The 13 films that contain magnesium in this table are compared by band gap, electron affinity and ionisation energy. The calculations used HSE06@PBE and were run in GPAW 26.7.0. The structures were not relaxed with the method used here but were obtained earlier with PBEsol.

```
crystal            crystal structure                     film  band gap (eV)  electron affinity (eV)  ionisation energy (eV)
MgTe(110)                          –  12 Å, Te at the surface            1.2                    3.92                    5.16
MgCdSeS(11-20)                     –   8 Å, Se at the surface            3.0                    3.63                    6.59
MgCd2S3(11-20)                  P3m1                    6.1 Å            3.1                    3.52                    6.67
Mg3P2(11-20)                   P-3m1                   10.3 Å            1.5                    3.26                    4.77
MgZnHgTe3(100)                  Imm2                    4.5 Å            2.5                    3.21                    5.71
MgZn3Se2S2(11-20)               P3m1                    7.8 Å            3.5                    3.20                    6.66
Mg3Se2S(100)                   I-4m2                    8.3 Å            3.8                    3.10                    6.92
MgZnTe2(11-20)                  P3m1                    6.6 Å            3.0                    3.08                    6.06
MgCdTe2(11-20)                  P3m1                    4.6 Å            3.3                    2.92                    6.25
MgSnO2(010)                   P2_1/m                    7.1 Å            2.7                    2.59                    5.33
MgF2(110)                     rutile                    9.8 Å            8.1                    2.48                   10.61
LiMgN(101)                  P4_2/mmc                    5.8 Å            2.1                    1.99                    4.08
Mg2OsH6(111)                   Fm-3m                   15.3 Å            4.6                    1.42                    5.98
```

There is a general tendency for the ionisation energy to be higher where the band gap is larger. Mg2OsH6(111) and MgCd2S3(11-20) run against this tendency. Although the band gap of Mg2OsH6(111) is larger, 4.6 eV as against 3.1 eV, its ionisation energy (5.98 eV) is lower than that of MgCd2S3(11-20) (6.67 eV).